Calculated longitudinal speed of sound, Poisson's ratio and maximum zone-centre phonon frequency without LO shift of crystals that contain cobalt

For 8 crystals that contain cobalt, longitudinal speed of sound, Poisson's ratio and maximum zone-centre phonon frequency without LO shift were computed with SevenNet 0.13.0 at the SevenNet-0 level and are collected below.

| crystal | longitudinal speed of sound (km/s) | Poisson's ratio | max. phonon at Γ, no LO shift (cm⁻¹) |
|---|---|---|---|
| ZrCoP (half-Heusler) | 5.91 | 0.38 | 248.0 |
| AlFeCo2 (Heusler) | 6.10 | 0.35 | 312.1 |
| TiTaCo9W (P4mm) | 5.14 | 0.37 | 229.3 |
| CoPt2RuSi4 (Pm) | 4.61 | 0.36 | 344.0 |
| CoAuSn8 (C222) | 2.80 | 0.41 | 160.9 |
| CoNi2PtSi4 (P2_1/m) | 5.45 | 0.38 | 391.6 |
| CoPdPt2Si4 (Pm) | 4.60 | 0.39 | 359.4 |
| MnCo2Pt5 (Cmmm) | 4.11 | 0.39 | 184.6 |

The highest longitudinal speed of sound in the table belongs to AlFeCo2 (6.10 km/s), the lowest to CoAuSn8 (2.80 km/s). A higher Poisson's ratio mostly goes with a lower longitudinal speed of sound, though not in every case. An exception is ZrCoP, whose Poisson's ratio of 0.38 exceeds that of CoPt2RuSi4 (0.36), yet whose longitudinal speed of sound (5.91 km/s) is higher than that of CoPt2RuSi4 (4.61 km/s).